### Maximum zone-centre phonon frequency without LO shift and minimum optical phonon frequency of crystals that contain gallium

The table lists the maximum zone-centre phonon frequency without LO shift and minimum optical phonon frequency of 16 crystals that contain gallium, as calculated with MACE-MPA-0 in MACE 0.3.16.

```
crystal                    max. phonon at Γ, no LO shift (cm⁻¹)  min. optical phonon at Γ (cm⁻¹)
GaInB2N4 (P2/m)                                          1710.9                             92.2
GaInSiO4 (C2/m)                                           848.8                           −175.8
GdGa3O6 (Cm)                                              677.9                             53.2
MnGa2O4 (spinel)                                          651.5                            119.4
Ga2SeO2 (I4/mmm)                                          651.0                           −122.8
LaGaO3 (cubic perovskite)                                 611.2                             36.8
YGaN2 (R-3m)                                              541.2                             89.2
AlGa7Sb2P6 (Pm)                                           420.6                             54.9
Li2GaRh (F-43m)                                           416.3                            166.1
Al2Ga2Bi2S9 (Pbam)                                        391.2                           −150.3
AlGa3Sb2As2 (R3m)                                         334.6                             40.8
Ga2In2SbP3 (Amm2)                                         324.6                             45.8
AlGaSe3 (R-3c)                                            264.6                            −71.6
TiGaCo2 (P4/mmm)                                          254.5                            147.0
GaIn3S4 (Cmmm)                                            207.5                            −61.6
MnGaAgPt (F-43m)                                          174.0                             85.5
```

Of all entries, the maximum zone-centre phonon frequency without LO shift is highest for GaInB2N4 (1710.9 cm⁻¹) and lowest for MnGaAgPt (174.0 cm⁻¹). No systematic connection is found between the minimum optical phonon frequency and the maximum zone-centre phonon frequency without LO shift of the crystals listed. A mean maximum zone-centre phonon frequency without LO shift of 773.0 cm⁻¹ is found for the 4 crystals that contain indium, compared with 449.1 cm⁻¹ for the remainder.

Negative numbers in the phonon frequency table are to be understood as imaginary frequencies, which mark the structure as unstable in this form. Calculations of this kind do not show whether all of these crystals can be made. Some of them exist only on paper.